Table entries give the substitution energy, density of states near the Fermi level and change in volume per atom for 14 aluminium-doped crystals. These values come from PBEsol calculations carried out in VASP 6.6.1.

```
crystal     crystal structure                      defect  substitution energy (eV)  DOS within 0.4 eV of the Fermi level (states/eV per atom)  change in volume (%)
ReB2                 P6_3/mmc  Al-doped, cell of 24 atoms                       3.4                                                      0.227                  4.24
Si4GeSn2C5                 Pm  Al-doped, cell of 24 atoms                      -1.1                                                      0.082                 -2.74
NiSi                     Pmmn  Al-doped, cell of 32 atoms                      -0.2                                                      0.255                  0.47
TiN                 rock salt  Al-doped, cell of 32 atoms                       1.6                                                      0.374                 -0.56
Pd6SiGe2                  P-6  Al-doped, cell of 27 atoms                      -0.5                                                      0.266                 -0.19
Ni3Sn                P6_3/mmc  Al-doped, cell of 24 atoms                      -0.7                                                      0.758                 -1.93
GaCo3                P6_3/mmc  Al-doped, cell of 24 atoms                      -0.4                                                      1.346                 -0.08
LaB6                    Pm-3m  Al-doped, cell of 28 atoms                       3.8                                                      0.135                  5.62
Zn7Mo                   Fm-3m  Al-doped, cell of 32 atoms                       0.1                                                      0.275                  0.44
CaHg                CsCl type  Al-doped, cell of 32 atoms                       0.9                                                      0.592                 -0.11
ZrCo2Si2               I4/mmm  Al-doped, cell of 25 atoms                       1.4                                                      0.576                  1.00
Ta3BeGa                  Cmmm  Al-doped, cell of 30 atoms                       0.4                                                      0.521                  0.18
Si4Ge2SnC3                R3m  Al-doped, cell of 30 atoms                       0.1                                                      0.184                 -0.15
IrO2                 P4_2/mnm  Al-doped, cell of 24 atoms                      -5.6                                                      0.443                 -1.78
```

The substitution energy ranges from -5.6 eV for Al-doped IrO2 to 3.8 eV for Al-doped LaB6. The substitution energy and the change in volume per atom tend to increase together. The tendency does not hold for Al-doped TiN and Al-doped NiSi: Al-doped TiN has the higher substitution energy, 1.6 eV against -0.2 eV, but a smaller change in volume per atom, -0.56 % against 0.47 %. The defects are neutral. Their energies refer to atoms exchanged with the pure elements.